## Ionisation energy and minimum direct gap for films that contain oxygen

This memo covers 10 films that contain oxygen. Their ionisation energy and minimum direct gap were calculated with VASP using optB86b-vdW, and the results are tabulated below. All structures were first relaxed at the PBE level.

```
crystal        crystal structure    film  ionisation energy (eV)  minimum direct gap (eV)
SrCuO2(001)                 Cmcm   4.0 Å                    4.42                     0.50
NbAlO4(010)                 Cmmm   9.9 Å                    7.25                     1.44
HfGeO4(100)                 Cmmm   6.6 Å                    8.24                     1.54
GeO2(0001)                P3_221   5.8 Å                    8.29                     1.86
Ta2O5(010)                  Pmmn  19.7 Å                    5.78                     1.92
Y2O3(0001)                  R-3c  10.1 Å                    3.71                     2.14
La2SO2(11-20)              P-3m1  10.2 Å                    4.33                     2.37
TiO2(100)                 rutile   9.3 Å                    7.86                     2.40
ZnBeO2(11-20)               P3m1   5.9 Å                    6.33                     2.52
SiO2(100)               P4_12_12   5.1 Å                    8.70                     5.60
```

The minimum direct gap ranges from 0.50 eV for SrCuO2(001) to 5.60 eV for SiO2(100). The minimum direct gap and the ionisation energy do not appear to be related in any consistent way here. A similar minimum direct gap does not guarantee a similar ionisation energy. La2SO2(11-20) (2.37 eV) and TiO2(100) (2.40 eV) have ionisation energies of 4.33 eV and 7.86 eV respectively.